Below are 15 films that contain yttrium. For each one the table gives the density of states near the Fermi level and work function, as calculated with PBE in VASP 6.6.1.

| crystal | crystal structure | film | DOS within 0.2 eV of the Fermi level (states/eV per atom) | work function (eV) |
|---|---|---|---|---|
| LiY3Ag(100) | – | 8 Å, Li at the surface | 1.3 | 3.207 |
| YMg(110) | CsCl type | 8.1 Å | 1.3 | 3.554 |
| BaY2Si3(100) | – | 8 Å, Y at the surface | 1.1 | 3.811 |
| Y2ClF(11-20) | R3m | 3.7 Å | 1.0 | 3.093 |
| Y2C(11-20) | – | 7 Å, Y at the surface | 0.9 | 2.772 |
| YTiSi(100) | P4/nmm | 4.0 Å | 0.8 | 3.126 |
| YGa2(11-20) | P6/mmm | 8.5 Å | 0.8 | 4.292 |
| NaYInAg(110) | – | 8 Å, In at the surface | 0.7 | 3.365 |
| LiYGa4(11-20) | P-6m2 | 4.4 Å | 0.7 | 4.035 |
| YFe2B2(100) | I4/mmm | 7.2 Å | 0.6 | 4.314 |
| YGe(010) | Cmcm | 16.1 Å | 0.6 | 2.585 |
| YCoCuP2(100) | I-4m2 | 7.7 Å | 0.6 | 3.823 |
| CaYAl4Si4(11-20) | – | 8 Å, Y at the surface | 0.5 | 3.916 |
| YS(001) | rock salt | 13.8 Å | 0.4 | 2.454 |
| YO(001) | rock salt | 14.5 Å | 0.4 | 3.071 |

There is no obvious link between density of states near the Fermi level and work function among these crystals.